## Table of degree of spin polarisation near the Fermi level, density of states near the Fermi level and net spin moment per atom for crystals that contain iron

Using VASP at the r2SCAN+rVV10 level, the degree of spin polarisation near the Fermi level, density of states near the Fermi level and net spin moment per atom were obtained for 17 crystals that contain iron. They are listed below. The crystal structures had previously been relaxed with PBEsol. The mean atomic mass needs no calculation beyond the formula itself.

```
crystal      structure  degree of spin polarisation (%)  DOS within 0.2 eV of the Fermi level (states/eV per atom)  mean atomic mass (u)  net moment per atom (μB)
Sr2FeMoO6        Fm-3m                           100.00                                                      0.163                    42                     0.400
Fe3Ni       Cu3Au type                            76.30                                                      0.925                    57                     2.127
Fe2Ni3            R-3m                            71.00                                                      0.922                    58                     1.510
Fe2Co3Pt         P-3m1                            66.42                                                      0.750                    81                     1.883
Fe2Pt              R32                            63.02                                                      0.822                   102                     2.011
MnFeCo3Ni3       P-4m2                            60.57                                                      0.734                    58                     1.657
La2AlFeO6       P4/mmm                            53.75                                                      0.236                    46                     0.231
FeCoB             Fmmm                            53.22                                                      0.538                    42                     1.183
FeCoB2            Imma                            43.17                                                      0.399                    34                     0.431
Fe2B            I4/mcm                            37.94                                                      0.493                    41                     1.480
MnFeNi3Pt3       P-4m2                            35.08                                                      0.462                   109                     1.298
GaFe2P            P2_1                            33.86                                                      0.582                    53                     0.666
MnFe2PtGe2        P3m1                            31.12                                                      0.448                    84                     1.332
MnFe2NiGe2        P3m1                            23.59                                                      0.521                    62                     1.252
TiFePd6         P4/mmm                            20.86                                                      0.420                    93                     0.583
Fe2SnPbO6        Fm-3m                            19.26                                                      0.288                    53                     0.779
FePtB2            Amm2                            16.72                                                      0.294                    68                     0.390
```

Where the density of states near the Fermi level is higher, the net spin moment per atom is mostly larger too. Compare GaFe2P with MnFe2PtGe2: the density of states near the Fermi level is 0.582 states/eV per atom and 0.448 states/eV per atom respectively, so GaFe2P has the higher density of states near the Fermi level, yet its net spin moment per atom is smaller (0.666 μB against 1.332 μB). The mean net spin moment per atom is 0.470 μB over the 3 crystals that contain oxygen and 1.272 μB over the remainder.